The table below lists the density and mean nearest-neighbour distance of 9 crystals of space group Imm2, calculated with HSE06 in the unnamed code. Unlike the other columns, the mean atomic mass is determined by the formula alone and is not a result of the calculations.

| crystal | density (g/cm³) | mean atomic mass (u) | mean nearest-neighbour distance (Å) |
|---|---|---|---|
| TiAu3Pt5 | 18.8 | 179 | 2.7378 |
| Ag2Au6Sn | 15.4 | 168 | 2.9156 |
| Ag4Au4Sn | 13.6 | 149 | 2.9111 |
| Mg2CdHg2Te5 | 5.7 | 120 | 2.8150 |
| Zn3Hg2Se5 | 6.5 | 99 | 2.5096 |
| Cu2SiTe3 | 5.7 | 90 | 2.5347 |
| W4Si7Ge | 10.3 | 84 | 2.5786 |
| Zn4CdTeSe4 | 5.4 | 82 | 2.5170 |
| Ge5Sn | 5.4 | 80 | 2.4898 |

The mean nearest-neighbour distance ranges from 2.4898 Å for Ge5Sn to 2.9156 Å for Ag2Au6Sn. There is a tendency for the mean atomic mass to increase along with the mean nearest-neighbour distance: crystals with a larger mean nearest-neighbour distance mostly have a higher mean atomic mass. One departure from the trend involves Ag4Au4Sn and TiAu3Pt5: Ag4Au4Sn has the larger mean nearest-neighbour distance of the two (2.9111 Å versus 2.7378 Å) but the lower mean atomic mass (149 u versus 179 u).